### Calculated volume per atom, minimum optical phonon frequency and band gap for crystals that contain strontium

The volume per atom, minimum optical phonon frequency and band gap given below for 14 crystals that contain strontium come from calculations with LDA in GPAW 26.7.0.

```
crystal          structure  volume per atom (Å³)  min. optical phonon at Γ (cm⁻¹)  band gap (eV)
SrF2              fluorite                15.100                           238.62            7.0
CsSrF3    cubic perovskite                20.148                           -30.85            6.3
SrClF         half-Heusler                21.299                           121.48            5.8
SrTiO3                 R3m                11.518                            50.40            1.9
SrCu2Se2            I4/mmm                18.786                            79.34            0.7
SrZrN2                R-3m                13.881                           104.81            0.2
SrHfN2                R-3m                13.666                           104.59            0.1
SrCu5               P6/mmm                14.811                            84.57            0.0
SrSi2               P4_332                22.243                            62.15            0.0
SrGe2            CdI2 type                23.956                           124.55            0.0
SrAgAs            P6_3/mmc                23.235                            46.28            0.0
SrCuP             P6_3/mmc                19.549                           100.44            0.0
Sr2Hg               I4/mmm                35.259                            77.67            0.0
SrScGeH              P-6m2                19.521                           102.72            0.0
```

Of all the crystals listed, SrF2 has the highest minimum optical phonon frequency (238.62 cm⁻¹) and CsSrF3 the lowest (-30.85 cm⁻¹). Within this table, the minimum optical phonon frequency and the volume per atom show no clear relation to each other. In the phonon table, negative frequencies stand for imaginary ones, and an imaginary frequency means that the structure is not stable in this form.